Computed c-axis Drude plasma energy, c-axis product of resistivity and mean free path and mean nearest-neighbour distance across crystals of space group P4/mmm

Below are the c-axis Drude plasma energy, c-axis product of resistivity and mean free path and mean nearest-neighbour distance for 6 crystals of space group P4/mmm, calculated with RPBE as implemented in VASP.

```
crystal  c-axis Drude plasma energy (eV)  c-axis product of resistivity and mean free path (×10⁻¹⁶ Ω m²)  mean nearest-neighbour distance (Å)
TiAl                                4.35                                                          10.931                                 2.84
HfNbC2                              6.42                                                           9.059                                 2.28
HfTiC2                              3.56                                                          23.913                                 2.26
AuPt                                6.00                                                          10.685                                 2.87
ZrHfC2                              3.19                                                          29.571                                 2.35
Al2RhIr                             4.31                                                          20.033                                 2.62
```

If the rows are arranged by increasing c-axis product of resistivity and mean free path, the c-axis Drude plasma energy values fall into exactly the reverse sequence. The c-axis product of resistivity and mean free path is largest for ZrHfC2, at 29.571 ×10⁻¹⁶ Ω m², and smallest for HfNbC2, at 9.059 ×10⁻¹⁶ Ω m².